Computed maximum zone-centre phonon frequency without LO shift and Debye temperature of crystals that contain tin

This memo covers 10 crystals that contain tin. For each one the table gives maximum zone-centre phonon frequency without LO shift and Debye temperature, as calculated with GFN1-xTB in tblite 0.8.0.

```
crystal   structure  max. phonon at Γ, no LO shift (cm⁻¹)  elastic Debye temperature (K)
SiGe2Sn       P-4m2                                   334                          271.3
SiGe4Sn        P3m1                                   346                          275.6
SiGe2Sn3       P3m1                                   352                          224.8
Si5Sn2Pb       Cmm2                                   438                          240.5
Si9Sn           R3m                                   468                          444.1
Si3Sn7          R3m                                   476                          214.9
Si6SnC          R3m                                   501                          391.1
Si7SnC8       F-43m                                   752                          853.8
Si4SnC5        Imm2                                   871                          786.6
GeSnC12         R3m                                  1235                          986.8
```

- GeSnC12 comes out on top for maximum zone-centre phonon frequency without LO shift with 1235 cm⁻¹, while SiGe2Sn sits at the bottom with 334 cm⁻¹.
- In most cases a higher Debye temperature goes along with a higher maximum zone-centre phonon frequency without LO shift.
- Compare SiGe4Sn with Si3Sn7: SiGe4Sn has the higher Debye temperature, 275.6 K against 214.9 K, and still its maximum zone-centre phonon frequency without LO shift is lower, 346 cm⁻¹ against 476 cm⁻¹.